The formation energy, Poisson's ratio, Debye temperature and mean nearest-neighbour distance below are computed values. We got them with PBEsol in the unnamed plane-wave code, for 12 crystals with the rock-salt structure.

```
crystal,formation energy (eV/atom),Poisson's ratio,elastic Debye temperature (K),mean nearest-neighbour distance (Å)
SnTe,-0.29,0.2311,227.37,3.144
LaAs,-1.54,0.2527,281.69,3.055
SiSn,0.27,0.3586,245.07,2.789
CdS,-0.56,0.3016,309.44,2.699
ThN,-1.69,0.2968,354.33,2.562
ZrC,-0.94,0.2098,709.73,2.334
InN,0.17,0.2552,498.62,2.324
HfN,-1.88,0.2564,505.99,2.251
TaC,-0.69,0.2260,591.05,2.220
GaN,-0.16,0.2264,715.95,2.110
MgO,-2.77,0.1852,922.74,2.107
AlN,-1.37,0.1638,1205.62,2.023
```

The Debye temperature runs from 227.37 K for SnTe up to 1205.62 K for AlN. Now compare the mean nearest-neighbour distance with the Debye temperature. A larger mean nearest-neighbour distance mostly comes with a lower Debye temperature. But look at ZrC and HfN. ZrC has the larger mean nearest-neighbour distance, 2.334 Å against 2.251 Å. Yet its Debye temperature is higher: 709.73 K against 505.99 K. Take AlN 1205.62 K, GaN 715.95 K, InN 498.62 K. One element swaps for the next one down the group. The Debye temperature falls each time.